Using UPET with PET-OMAD-S, we calculated the density and volume per atom of 13 crystals that contain zinc. The table summarizes the values.

\begin{tabular}{lrrr}
\hline
crystal & structure & density (g/cm³) & volume per atom (Å³) \\
\hline
ZnCd3Te4 & P-43m & 5.82 & 32.580 \\
Zn2SnPbSb2As2 & C2 & 6.19 & 28.525 \\
ZnBeTeSe & P222\_1 & 5.26 & 22.190 \\
ZnBeTeSe & Pmm2 & 5.26 & 22.186 \\
Zr4ZnPt & C2/m & 8.86 & 19.524 \\
Mg2ZnAsP & P3m1 & 3.87 & 18.879 \\
LiLaZn4Ge4 & P4mm & 6.19 & 18.707 \\
LiZnAs & half-Heusler & 4.81 & 16.931 \\
LiZn3 & P6\_3/mmc & 6.25 & 13.494 \\
ZnCN2 & I-42d & 3.37 & 12.978 \\
ZnRu2Si & P4/mmm & 9.67 & 12.694 \\
Zn5CdO6 & Cm & 5.95 & 12.454 \\
ZnBe5 & P6/mmm & 3.32 & 9.204 \\
\hline
\end{tabular}

Knowing the density of a crystal in this table says little about its volume per atom. The density of a crystal follows from two quantities: the mean atomic mass and the volume per atom. Dividing the first, in u, by the second, in Å³, and multiplying by 1.6605 gives g/cm³. The density ranges from 3.32 g/cm³ for ZnBe5 to 9.67 g/cm³ for ZnRu2Si. Zn2SnPbSb2As2 and LiZn3 have nearly the same density (6.19 g/cm³ and 6.25 g/cm³), yet their values of volume per atom differ clearly: 28.525 Å³ and 13.494 Å³.